### Crystals that contain manganese: mean nearest-neighbour distance, net spin moment per atom, density and formation energy

This file covers 8 crystals that contain manganese. Their mean nearest-neighbour distance, net spin moment per atom, density and formation energy are results of calculations with PBEsol in SIESTA, not measured values. The data set includes crystals that exist only on paper. Whether each of them can be made is not something these calculations reveal.

| crystal | structure | mean nearest-neighbour distance (Å) | net moment per atom (μB) | density (g/cm³) | formation energy (eV/atom) |
|---|---|---|---|---|---|
| MnCrN2F2 | Cmm2 | 1.86 | 0.833 | 4.52 | -1.14 |
| Ta2MnFeO8 | Cm | 1.89 | 0.675 | 6.63 | -2.36 |
| Ti4MnFeO8 | F-43m | 1.98 | 0.445 | 4.75 | -2.66 |
| MnPdSb | I-4m2 | 2.67 | 0.000 | 8.02 | -0.12 |
| Mn5Co4Pd | P4/mmm | 2.47 | 2.093 | 8.68 | 0.01 |
| Mn2CrTe3 | C2/m | 2.79 | 0.128 | 6.88 | -0.01 |
| MnFeSb2O6 | R3 | 1.99 | 0.704 | 6.38 | -1.37 |
| Mn2Ni9Pt | P4/mmm | 2.48 | 0.924 | 10.45 | -0.06 |

Crystals with a higher formation energy tend to have a higher density as well, although the relation is not strict. One case that departs from this is MnCrN2F2, whose formation energy of -1.14 eV/atom exceeds the -2.36 eV/atom of Ta2MnFeO8, while its density of 4.52 g/cm³ is lower than the 6.63 g/cm³ of Ta2MnFeO8.

Averaged over the 3 crystals that contain oxygen, the density is 5.92 g/cm³, while the remaining crystals average 7.71 g/cm³. Values of the density lie between 4.52 g/cm³, for MnCrN2F2, and 10.45 g/cm³, for Mn2Ni9Pt.